Here 10 films with (001) faces that contain tin are set out with their band gap and electron affinity. None of these figures is measured: each was computed with PBEsol in Quantum ESPRESSO 7.5.

\begin{tabular}{lrrrr}
\hline
crystal & crystal structure & film & band gap (eV) & electron affinity (eV) \\
\hline
SnO2(001) & Pbcn & 5.3 Å & 1.003 & 6.387 \\
GeSnO4(001) & P2\_1/c & 5.1 Å & 1.101 & 6.312 \\
ZnSn2O5(001) & Cmcm & 10.3 Å & 0.841 & 5.799 \\
Na2CdSnS4(001) & I-42m & 6.6 Å & 0.666 & 5.787 \\
SnSO(001) & P2\_13 & 11.5 Å & 1.000 & 5.254 \\
Sn(001) & diamond & 4.9 Å, H-capped & 1.673 & 3.739 \\
La2CdSnO6(001) & P2\_1/c & 9.0 Å & 1.914 & 3.656 \\
ZnSi2SnO6(001) & C2/c & 7.7 Å & 2.850 & 3.519 \\
Sc2SnO5(001) & – & 10 Å, O at the surface & 3.344 & 2.068 \\
Ba2SnO4(001) & I4/mmm & 6.6 Å & 2.367 & 1.335 \\
\hline
\end{tabular}

The band gap and the electron affinity broadly move in opposite directions: the crystals with a larger band gap are, for the most part, those with a smaller electron affinity. Compare SnO2(001) with Na2CdSnS4(001). The band gap of SnO2(001) is larger (1.003 eV against 0.666 eV), while its electron affinity is larger (6.387 eV against 5.787 eV). Of all the crystals listed, Sc2SnO5(001) has the largest band gap (3.344 eV) and Na2CdSnS4(001) the smallest (0.666 eV).